# A table of crystals that contain oxygen with their effective hole mass and band gap

The table lists 7 crystals that contain oxygen with their effective hole mass and band gap, calculated with optB86b-vdW in VASP 6.6.1. The structures used here had first been relaxed with PBE. Some of the crystals here exist only on paper. Calculations of this type do not decide whether they can be made.

\begin{tabular}{lrrr}
\hline
crystal & structure & hole mass (mₑ) & band gap (eV) \\
\hline
HfSiO4 & Pmc2\_1 & 3.3 & 4.6 \\
HfTi3O8 & C2/m & 2.9 & 1.9 \\
ScTaSi2O8 & I-4m2 & 2.6 & 3.6 \\
HfO2 & P2\_1/c & 2.3 & 3.9 \\
CsO & Immm & 1.8 & 1.6 \\
BaSn2PbO6 & I-42m & 1.7 & 1.2 \\
BaTi2SnO6 & I4mm & 1.2 & 1.5 \\
\hline
\end{tabular}

Of all entries, HfSiO4 has the largest band gap (4.6 eV) and BaSn2PbO6 has the smallest (1.2 eV). Crystals with a larger effective hole mass mostly have a larger band gap as well. For HfTi3O8 and HfO2, the effective hole mass is 2.9 mₑ and 2.3 mₑ, and the band gap is 1.9 eV and 3.9 eV. Here the crystal with the larger effective hole mass has the smaller band gap, against the tendency. Averaged over the 3 crystals that contain hafnium, the band gap is 3.5 eV. For the remaining crystals the mean is 2.0 eV.